## Change in volume per atom and density of states near the Fermi level across point defects in crystals that contain carbon

The change in volume per atom and density of states near the Fermi level of 15 point defects in crystals that contain carbon were calculated with r2SCAN in VASP 6.6.1 and are gathered in the table that follows.

| crystal | crystal structure | defect | change in volume (%) | DOS within 0.4 eV of the Fermi level (states/eV per atom) |
|---|---|---|---|---|
| Hf2TiCN2 | P3m1 | Si-doped, cell of 24 atoms | 4.80 | 0.3 |
| Si4GeSnC4 | R3m | 8.33% B | 1.88 | 0.1 |
| ZrTi2CN2 | I4mm | B-doped, cell of 30 atoms | 1.36 | 0.3 |
| Nb2GaC | P6_3/mmc | Hf-doped, cell of 32 atoms | 0.58 | 0.4 |
| HfTiNbC3 | P3m1 | 25% Zr | 0.44 | 0.2 |
| Ge3Sn2C | P3m1 | B-doped, cell of 24 atoms | 0.09 | 0.1 |
| V2AlC | P6_3/mmc | Zn-doped, cell of 32 atoms | 0.04 | 0.5 |
| NbWCN | Pmma | 12.5% Mo | -0.03 | 0.2 |
| ZrTiCN | P4/mmm | Mo-doped, cell of 32 atoms | -0.04 | 0.3 |
| Ti2AlC | P6_3/mmc | Ga-doped, cell of 32 atoms | -0.21 | 0.4 |
| Si8Ge7C | Amm2 | 14.3% As | -0.26 | 0.1 |
| Si2GeC | R3m | P-doped, cell of 28 atoms | -0.59 | 0.2 |
| HfNbC2 | R-3m | Mo-doped, cell of 28 atoms | -0.61 | 0.3 |
| TaNb2C3 | P-3m1 | W-doped, cell of 24 atoms | -0.71 | 0.3 |
| ZrHfCN | P3m1 | Ti-doped, cell of 36 atoms | -0.83 | 0.3 |

The largest change in volume per atom in the set belongs to Si-doped Hf2TiCN2 (4.80 %), and the smallest belongs to Ti-doped ZrHfCN (-0.83 %). No consistent pattern links the density of states near the Fermi level to the change in volume per atom among these crystals. A mean change in volume per atom of 1.27 % is found for the 5 crystals that contain titanium, compared with -0.04 % for all other entries.